Computed Young's modulus, maximum atomic spin moment and degree of spin polarisation near the Fermi level in crystals of space group Fm-3m

This table holds 11 crystals of space group Fm-3m. The Young's modulus, maximum atomic spin moment and degree of spin polarisation near the Fermi level shown for each were calculated with PBEsol in the unnamed code.

```
crystal    Young's modulus (GPa)  max. spin moment of an atom (μB)  degree of spin polarisation (%)
KBaTi2O6                   249.3                              0.15                            36.31
Ni7Cu                      256.1                              0.63                            73.40
Ni7Pd                      261.9                              0.74                            79.49
Ba2RuSnO6                  229.9                              1.08                            89.98
Ba2AlOsO6                  247.6                              1.10                            17.17
Sr2ScRuO6                  226.7                              1.31                            24.81
Ba2AlRuO6                  251.3                              1.46                            41.04
CoPt7                      242.4                              2.11                            33.48
Ba2FeBiO6                  171.7                              2.40                            88.81
Ba2FePbO6                  183.5                              2.57                            31.86
Fe3Sn                      136.5                              2.59                            33.00
```

No crystal in the table has a Young's modulus above that of Ni7Pd (261.9 GPa) or below that of Fe3Sn (136.5 GPa). I see a tendency for Young's modulus and maximum atomic spin moment to move in opposite directions, with some exceptions. Compare Ba2AlRuO6 with Ba2RuSnO6: with Young's modulus values of 251.3 GPa and 229.9 GPa, the Young's modulus of Ba2AlRuO6 is higher. Its maximum atomic spin moment, however, is larger, at 1.46 μB against 1.08 μB. Ni7Pd and KBaTi2O6 do not follow the tendency either: Ni7Pd has the higher Young's modulus (261.9 GPa against 249.3 GPa), yet its maximum atomic spin moment is larger (0.74 μB against 0.15 μB). I split the table into the 3 crystals that contain iron and the remaining ones. Their mean Young's moduli are 163.9 GPa and 245.7 GPa. With Young's modulus values of 249.3 GPa and 251.3 GPa, KBaTi2O6 and Ba2AlRuO6 are hard to tell apart by Young's modulus. Their maximum atomic spin moment separates them clearly, 0.15 μB against 1.46 μB. Whether all of these crystals can be made is not something these calculations show. Some of them exist only on paper.